The table lists maximum shift of a host atom and maximum gap near the Fermi level for 12 point defects in crystals that contain selenium. All values were calculated with PBE in VASP 6.6.1.

```json
[
  {"crystal": "Zn3Te2Se", "crystal structure": "P3m1", "defect": "Se-on-Te antisite (site 1 of 2), cell of 24 atoms", "max. shift of a host atom (Å)": 0.15, "max. gap near the Fermi level (eV)": 0.55},
  {"crystal": "LiPSe2", "crystal structure": "Cc", "defect": "P vacancy, +2.4% biaxial strain in the (100) plane, cell of 31 atoms", "max. shift of a host atom (Å)": 1.77, "max. gap near the Fermi level (eV)": 0.38},
  {"crystal": "PbSe", "crystal structure": "rock salt", "defect": "Li interstitial, cell of 33 atoms", "max. shift of a host atom (Å)": 0.31, "max. gap near the Fermi level (eV)": 0.31},
  {"crystal": "Zn4TeSe2S", "crystal structure": "P3m1", "defect": "S interstitial, cell of 33 atoms", "max. shift of a host atom (Å)": 1.11, "max. gap near the Fermi level (eV)": 0.45},
  {"crystal": "Cd6Se5S", "crystal structure": "P3m1", "defect": "S-on-Se antisite (site 4 of 5), cell of 36 atoms", "max. shift of a host atom (Å)": 0.10, "max. gap near the Fermi level (eV)": 0.57},
  {"crystal": "Ba2As2Se5", "crystal structure": "P2_1", "defect": "Ba interstitial, cell of 37 atoms", "max. shift of a host atom (Å)": 0.60, "max. gap near the Fermi level (eV)": 0.84},
  {"crystal": "TeSe5", "crystal structure": "P1", "defect": "Se interstitial, cell of 31 atoms", "max. shift of a host atom (Å)": 2.03, "max. gap near the Fermi level (eV)": 0.79},
  {"crystal": "Pb2SeS", "crystal structure": "R-3m", "defect": "S-on-Se antisite, cell of 28 atoms", "max. shift of a host atom (Å)": 0.06, "max. gap near the Fermi level (eV)": 0.48},
  {"crystal": "Sb6Te8Se", "crystal structure": "Cm", "defect": "Sb vacancy (site 6 of 6), cell of 29 atoms", "max. shift of a host atom (Å)": 0.19, "max. gap near the Fermi level (eV)": 0.45},
  {"crystal": "ZnCd2TeSe2", "crystal structure": "P3m1", "defect": "Zn-on-Te antisite, cell of 24 atoms", "max. shift of a host atom (Å)": 0.42, "max. gap near the Fermi level (eV)": 0.79},
  {"crystal": "Mg8SeS7", "crystal structure": "P3m1", "defect": "Mg vacancy (site 7 of 8), cell of 47 atoms", "max. shift of a host atom (Å)": 0.14, "max. gap near the Fermi level (eV)": 2.77},
  {"crystal": "BiSbTe2Se", "crystal structure": "–", "defect": "Bi-on-Sb antisite, sheet, cell of 20 atoms", "max. shift of a host atom (Å)": 0.08, "max. gap near the Fermi level (eV)": 0.76}
]
```

The Mg vacancy in Mg8SeS7 has the largest maximum gap near the Fermi level in the table, at 2.77 eV. The Li interstitial in PbSe has the smallest maximum gap near the Fermi level, at 0.31 eV. No clear link between maximum gap near the Fermi level and maximum shift of a host atom appears here.